**Table of volume per atom and formation energy for crystals that contain platinum**

In the following table, 15 crystals that contain platinum are compared by their volume per atom and formation energy, as calculated with SevenNet-0 in SevenNet 0.13.0.

```
crystal        structure  volume per atom (Å³)  formation energy (eV/atom)
TiPtSiGe              Pm                 16.39                      -0.578
MnFeNi9Pt           Amm2                 11.42                      -0.036
FeCoNiPt            P2/m                 12.33                      -0.043
HoPtBi          P4_2/mmc                 25.90                      -0.844
NaPt3C            P6/mmm                 15.02                       0.041
Fe2Co3Pt3           R-3m                 13.03                      -0.105
Ni2PtIrSi4            Pm                 13.61                      -0.621
MnCo9PdPt           P3m1                 11.68                       0.014
ZrPtSi            P4_222                 19.43                      -0.668
MnFe7Pt8            Cmmm                 14.03                      -0.182
Co7PtSi4            Pmm2                 11.31                      -0.428
YPt2SnP           P4/nmm                 20.10                      -0.847
TiPt8             I4/mmm                 15.54                      -0.428
MgPtSb      half-Heusler                 21.39                      -0.713
PdPtW6            P4/mmm                 15.93                      -0.035
```

Values of the formation energy extend from 0.041 eV/atom in the case of NaPt3C to -0.847 eV/atom in the case of YPt2SnP. There is a general tendency for the volume per atom to be smaller when the formation energy is higher. The tendency does not hold for NaPt3C and Co7PtSi4: NaPt3C has the higher formation energy of the two, 0.041 eV/atom against -0.428 eV/atom, but its volume per atom, 15.02 Å³, is larger than that of Co7PtSi4, 11.31 Å³. A mean formation energy of -0.091 eV/atom is found for the 4 crystals that contain iron, against -0.464 eV/atom for all others in the table.